Computed values: density and band gap of crystals of space group I4_1/a that contain oxygen

The table below lists the density and band gap of 11 crystals of space group I4_1/a that contain oxygen, all calculated with r2SCAN in the unnamed plane-wave code.

\begin{tabular}{lrr}
\hline
crystal & density (g/cm³) & band gap (eV) \\
\hline
WPbO4 & 8.363 & 3.673 \\
ZrHfO4 & 8.250 & 4.875 \\
HfTiO4 & 7.573 & 3.701 \\
LuVO4 & 7.093 & 2.942 \\
BiVO4 & 7.059 & 2.421 \\
GeSnO4 & 6.829 & 2.054 \\
GdNbO4 & 6.799 & 4.367 \\
AgIO4 & 5.819 & 0.450 \\
YNbO4 & 5.502 & 4.361 \\
YVO4 & 4.781 & 3.175 \\
CaSeO4 & 4.091 & 4.461 \\
\hline
\end{tabular}

A first guess might be that density and band gap go together, but in this table they show no clear relation. The largest band gap belongs to ZrHfO4, at 4.875 eV. At the other end sits AgIO4, whose band gap of 0.450 eV is the smallest in the table. Even with almost the same density, 6.829 g/cm³ for GeSnO4 and 6.799 g/cm³ for GdNbO4, these two crystals differ clearly in band gap, at 2.054 eV and 4.367 eV.